Below are 8 crystals of two elements. Their basal-plane product of resistivity and mean free path and c-axis Drude plasma energy were calculated using RPBE as implemented in SIESTA 5.4.2. Relaxation of the structures had been done with PBEsol ahead of these runs. Unlike the other columns, the mean atomic mass comes straight from the formula rather than from the calculations.

```
crystal        basal-plane product of resistivity and mean free path (×10⁻¹⁶ Ω m²)  mean atomic mass (u)  c-axis Drude plasma energy (eV)
InAg2 (R-3m)                                                                  8.03                110.19                            8.273
Ag2Bi (R-3m)                                                                 10.99                141.57                            6.650
AuPt (P4/mmm)                                                                 7.12                196.03                            6.509
Li3Ga2 (R-3m)                                                                14.08                 32.05                            5.290
Li3In2 (R-3m)                                                                15.26                 50.09                            4.843
Li3Zn2 (R-3m)                                                                 8.62                 30.32                            4.658
MoC (WC type)                                                                15.24                 53.98                            3.946
WC (WC type)                                                                 25.20                 97.93                            3.192
```

Crystals with a higher c-axis Drude plasma energy tend to have a smaller basal-plane product of resistivity and mean free path. The tendency does not hold for Li3Ga2 against Li3Zn2: the c-axis Drude plasma energy is higher for Li3Ga2 (5.290 eV against 4.658 eV), whereas its basal-plane product of resistivity and mean free path is larger (14.08 ×10⁻¹⁶ Ω m² against 8.62 ×10⁻¹⁶ Ω m²). Of these crystals, InAg2 has the highest c-axis Drude plasma energy, at 8.273 eV, whilst WC has the lowest c-axis Drude plasma energy, at 3.192 eV.